## Crystals that contain cobalt: formation energy, volume per atom and net spin moment per atom

Calculations with PBE, carried out in VASP, provide the formation energy, volume per atom and net spin moment per atom of the 13 crystals that contain cobalt listed in the table below. It should be kept in mind that the mean atomic mass follows from the formula and is therefore not an outcome of the calculations.

```
crystal              formation energy (eV/atom)  volume per atom (Å³)  net moment per atom (μB)  mean atomic mass (u)
Co4AgRh (P-6)                              0.22                  12.7                     1.304                    74
YTiCo11 (Imm2)                            -0.14                  12.4                     1.152                    60
YV2Fe5Co5 (Imm2)                          -0.09                  12.6                     1.028                    59
ScGa4Fe3Co8 (R-3m)                        -0.27                  12.1                     0.945                    60
Y2Mn5Fe6Co6 (R-3m)                        -0.01                  12.8                     0.871                    60
LaCo9Si4 (I4/mcm)                         -0.48                  12.4                     0.357                    56
Al5Co4Ni (P4/m)                           -0.61                  11.7                     0.104                    43
Zr3Co4Ge6 (I4/mmm)                        -0.52                  15.7                     0.000                    73
CoPt5Ge5 (P2_1/m)                         -0.38                  16.4                     0.000                   127
Ba7Co4Ge9 (Fmm2)                          -0.39                  27.6                     0.000                    93
LuAl7FeCo4 (Imm2)                         -0.46                  13.9                     0.000                    50
Nb2Co2Mo3Si (Ibam)                        -0.14                  14.7                     0.000                    77
Ta2Co3Ge (P6_3/mmc)                       -0.34                  13.2                     0.000                   102
```

On the whole, the volume per atom is smaller where the net spin moment per atom is larger. The tendency does not hold for Co4AgRh and Al5Co4Ni. The net spin moment per atom is 1.304 μB for Co4AgRh and 0.104 μB for Al5Co4Ni, but the volume per atom of Co4AgRh, 12.7 Å³, is larger than the 11.7 Å³ of Al5Co4Ni. Separating the 3 crystals that contain yttrium from the remainder gives mean values of the net spin moment per atom of 1.017 μB and 0.271 μB, respectively. As PBE typically yields slightly larger volumes than are measured, the calculated densities are usually slightly lower than measured ones.